## Density and volume per atom calculated for crystals of two elements

VASP calculations at the PBE level were carried out for 7 crystals of two elements, and the resulting density and volume per atom are tabulated below. Unlike the other values, the mean atomic mass follows from the chemical formula.

| crystal | structure | mean atomic mass (u) | density (g/cm³) | volume per atom (Å³) |
|---|---|---|---|---|
| CaF | wurtzite | 29.54 | 2.2 | 22.0 |
| Mn2C | antifluorite | 40.63 | 6.9 | 9.8 |
| Ti6Ge | I4/mmm | 51.40 | 4.6 | 18.7 |
| TaC3 | P6/mmm | 54.25 | 6.7 | 13.5 |
| BaAl3 | Cu3Au type | 54.57 | 3.5 | 25.6 |
| Li2Bi | P6/mmm | 74.29 | 5.9 | 20.9 |
| Zr7Cl | Im-3m | 84.25 | 6.2 | 22.4 |

- Crystals with a higher density tend to have a smaller volume per atom.
- This tendency is not followed by Zr7Cl and Ti6Ge. Although Zr7Cl has the higher density (6.2 g/cm³ against 4.6 g/cm³), its volume per atom is larger (22.4 Å³ against 18.7 Å³).
- A larger volume per atom is found for Zr7Cl than for Ti6Ge, yet Zr7Cl has the higher density. The reason lies in the mean atomic mass, which is 84.25 u for Zr7Cl and 51.40 u for Ti6Ge. As density equals mean atomic mass over volume per atom, the heavier atoms of Zr7Cl decide the comparison.
- The largest volume per atom in the table is found for BaAl3 (25.6 Å³), the smallest for Mn2C (9.8 Å³).